Here are 7 crystals of the CdI2 type. We calculated their lattice parameter c and Poisson's ratio with r2SCAN+rVV10, using VASP.

<table>
<tr><th>crystal</th><th>c (Å)</th><th>Poisson's ratio</th></tr>
<tr><td>PtS2</td><td>5.1215</td><td>0.22</td></tr>
<tr><td>SnSe2</td><td>6.2318</td><td>0.25</td></tr>
<tr><td>ZrSe2</td><td>6.1880</td><td>0.22</td></tr>
<tr><td>WS2</td><td>6.0464</td><td>0.21</td></tr>
<tr><td>PtTe2</td><td>5.3047</td><td>0.25</td></tr>
<tr><td>CoCl2</td><td>5.6724</td><td>0.29</td></tr>
<tr><td>PtSe2</td><td>5.2797</td><td>0.23</td></tr>
</table>

Which crystal has the largest lattice parameter c? That's SnSe2, at 6.2318 Å. The smallest belongs to PtS2, at 5.1215 Å. The Poisson's ratio doesn't tell you much about the lattice parameter c here. They aren't related in any clear way. Now group them. Crystals that contain platinum: 3 of them, mean lattice parameter c 5.2353 Å. All the others: mean lattice parameter c 6.0347 Å. Here's a series where just one element moves down its group: PtS2 5.1215 Å, PtSe2 5.2797 Å, PtTe2 5.3047 Å. Each step raises the lattice parameter c.